Calculated elastic constant C12, volume per atom and Debye temperature of crystals of three elements

The following table holds calculated elastic constant C12, volume per atom and Debye temperature for 10 crystals of three elements. UPET was used with PET-OMAD-S for all of them.

| crystal | structure | C12 (GPa) | volume per atom (Å³) | elastic Debye temperature (K) |
|---|---|---|---|---|
| Al3InN4 | I4/mmm | 160.0 | 9.5 | 826 |
| Al5B2P7 | R3m | 58.7 | 17.9 | 563 |
| Ta5VC6 | P-3m1 | 174.6 | 10.6 | 527 |
| Sr6TiO8 | Fm-3m | 51.6 | 16.4 | 479 |
| Li3MgAl4 | P-4m2 | 12.6 | 16.7 | 401 |
| Cd2HgSe3 | P3m1 | 41.5 | 28.4 | 163 |
| TlSbTe2 | R-3m | 19.5 | 32.2 | 160 |
| RbCdSb | P4/nmm | 9.8 | 33.0 | 151 |
| Hg4Se3S | P-4m2 | 31.9 | 27.9 | 145 |
| Sn2SbBr | P-6m2 | 29.7 | 30.8 | 139 |

As a rule, a higher elastic constant C12 goes with a smaller volume per atom in this table. Not every pair follows the trend. For Cd2HgSe3, the elastic constant C12 is 41.5 GPa and the volume per atom is 28.4 Å³. For Li3MgAl4, they are 12.6 GPa and 16.7 Å³. So Cd2HgSe3 has the higher elastic constant C12 but the larger volume per atom. No crystal in the table has an elastic constant C12 above that of Ta5VC6, which is 174.6 GPa. No crystal has one below that of RbCdSb, which is 9.8 GPa. Split the table into two groups. The 3 crystals that contain antimony have a mean elastic constant C12 of 19.7 GPa. The rest have a mean of 75.8 GPa.